For 10 crystals that contain calcium, the electronic permittivity, maximum zone-centre phonon frequency without LO shift and volume per atom were calculated with PBEsol using VASP and are given below.

| crystal | structure | electronic relative permittivity | max. phonon at Γ, no LO shift (cm⁻¹) | volume per atom (Å³) |
|---|---|---|---|---|
| CaH12Br2O6 | P321 | 2.748 | 3513.55 | 10.352 |
| CaZn3O4 | R-3m | 5.001 | 537.81 | 10.597 |
| CaSc2TiO6 | Imm2 | 4.729 | 700.22 | 12.031 |
| CaCO3 | R-3c | 2.794 | 1431.68 | 12.198 |
| CaPbF4 | R-3m | 2.895 | 322.65 | 15.196 |
| CaCN2 | I-42d | 2.836 | 2070.83 | 19.002 |
| Ca2BrN | R-3m | 5.096 | 411.60 | 19.875 |
| CaMg2AsP | P3m1 | 8.644 | 309.29 | 22.033 |
| CaMg2Sb2 | P-3m1 | 10.737 | 244.17 | 27.859 |
| CaZnTeSe | P3m1 | 6.265 | 235.72 | 31.539 |

- The electronic permittivity ranges from 2.748 for CaH12Br2O6 to 10.737 for CaMg2Sb2.
- The maximum zone-centre phonon frequency without LO shift and the electronic permittivity tend to run in opposite directions: a higher maximum zone-centre phonon frequency without LO shift usually comes with a lower electronic permittivity.
- CaZn3O4 and CaPbF4 run against this tendency. The maximum zone-centre phonon frequency without LO shift is 537.81 cm⁻¹ for CaZn3O4 and 322.65 cm⁻¹ for CaPbF4, but the electronic permittivity of CaZn3O4, 5.001, is higher than that of CaPbF4, 2.895.